Table of Debye temperature, band gap and volume per atom for crystals of three elements

The table lists Debye temperature, band gap and volume per atom for 14 crystals of three elements, calculated with LAK in VASP. The mean atomic mass is not a calculated result. It follows directly from the chemical formula.

| crystal | structure | elastic Debye temperature (K) | band gap (eV) | volume per atom (Å³) | mean atomic mass (u) |
|---|---|---|---|---|---|
| CsAlO2 | Fd-3m | 443.9 | 5.441 | 16.98 | 47.97 |
| Li2IBr | P4/mmm | 221.1 | 5.395 | 24.98 | 55.17 |
| TiSiO4 | F-43m | 517.9 | 4.559 | 20.70 | 23.32 |
| RbAlO2 | Fd-3m | 473.0 | 4.274 | 16.22 | 36.11 |
| SrZrO3 | cubic perovskite | 581.2 | 3.984 | 14.56 | 45.37 |
| BaHF | half-Heusler | 286.1 | 3.932 | 20.86 | 52.45 |
| PbZrO3 | cubic perovskite | 443.6 | 2.868 | 14.74 | 69.28 |
| KTaO3 | cubic perovskite | 616.9 | 2.794 | 12.92 | 53.61 |
| YNbO4 | Cmmm | 558.7 | 2.704 | 13.54 | 40.97 |
| TiGeO3 | cubic perovskite | 638.8 | 2.442 | 11.87 | 33.70 |
| SrTiO3 | cubic perovskite | 679.0 | 2.397 | 12.26 | 36.70 |
| ZrSnO3 | cubic perovskite | 494.1 | 2.314 | 14.71 | 51.59 |
| Al4As3P | Pmm2 | 452.5 | 2.051 | 22.80 | 45.46 |
| SrPbO3 | cubic perovskite | 402.1 | 0.000 | 15.64 | 68.56 |

Debye temperature ranges from 221.1 K for Li2IBr to 679.0 K for SrTiO3. On the whole, Debye temperature decreases as volume per atom increases. Entries with a larger volume per atom mostly show a lower Debye temperature. TiSiO4 and PbZrO3 deviate from this tendency. TiSiO4 has the larger volume per atom of the two (20.70 Å³ against 14.74 Å³), yet its Debye temperature is higher than that of PbZrO3 (517.9 K against 443.6 K). The 11 crystals that contain oxygen have a mean Debye temperature of 531.7 K. The others have a mean of 319.9 K.